## Table: linear thermal expansion coefficient at 300 K, lattice parameter a and maximum zone-centre phonon frequency without LO shift for crystals of the CsCl type

For this entry we calculated the linear thermal expansion coefficient at 300 K, lattice parameter a and maximum zone-centre phonon frequency without LO shift of 10 crystals of the CsCl type, using PBEsol as implemented in Quantum ESPRESSO.

```json
[
  {"crystal": "TlHg", "linear thermal expansion at 300 K (×10⁻⁶/K)": 34, "a (Å)": 3.745, "max. phonon at Γ, no LO shift (cm⁻¹)": 63},
  {"crystal": "SrTl", "linear thermal expansion at 300 K (×10⁻⁶/K)": 20, "a (Å)": 4.014, "max. phonon at Γ, no LO shift (cm⁻¹)": 93},
  {"crystal": "LaIn", "linear thermal expansion at 300 K (×10⁻⁶/K)": 12, "a (Å)": 3.894, "max. phonon at Γ, no LO shift (cm⁻¹)": 104},
  {"crystal": "YAu", "linear thermal expansion at 300 K (×10⁻⁶/K)": 13, "a (Å)": 3.547, "max. phonon at Γ, no LO shift (cm⁻¹)": 105},
  {"crystal": "ZnAu", "linear thermal expansion at 300 K (×10⁻⁶/K)": 21, "a (Å)": 3.124, "max. phonon at Γ, no LO shift (cm⁻¹)": 146},
  {"crystal": "GaNi", "linear thermal expansion at 300 K (×10⁻⁶/K)": 17, "a (Å)": 2.873, "max. phonon at Γ, no LO shift (cm⁻¹)": 214},
  {"crystal": "AlIr", "linear thermal expansion at 300 K (×10⁻⁶/K)": 8, "a (Å)": 2.989, "max. phonon at Γ, no LO shift (cm⁻¹)": 292},
  {"crystal": "AlCo", "linear thermal expansion at 300 K (×10⁻⁶/K)": 9, "a (Å)": 2.820, "max. phonon at Γ, no LO shift (cm⁻¹)": 343},
  {"crystal": "TiBe", "linear thermal expansion at 300 K (×10⁻⁶/K)": 7, "a (Å)": 2.907, "max. phonon at Γ, no LO shift (cm⁻¹)": 488},
  {"crystal": "BeNi", "linear thermal expansion at 300 K (×10⁻⁶/K)": 10, "a (Å)": 2.584, "max. phonon at Γ, no LO shift (cm⁻¹)": 502}
]
```

Of all the entries, TlHg has the largest linear thermal expansion coefficient at 300 K, at 34 ×10⁻⁶/K, and TiBe has the smallest, at 7 ×10⁻⁶/K. If you sort by maximum zone-centre phonon frequency without LO shift, you will see the linear thermal expansion coefficient at 300 K fall as the maximum zone-centre phonon frequency without LO shift rises for most of the crystals, though not for every one. For ZnAu and LaIn the rule breaks down. The maximum zone-centre phonon frequency without LO shift is 146 cm⁻¹ for ZnAu and 104 cm⁻¹ for LaIn, while the linear thermal expansion coefficient at 300 K is 21 ×10⁻⁶/K for ZnAu and 12 ×10⁻⁶/K for LaIn, so the linear thermal expansion coefficient at 300 K of ZnAu is larger.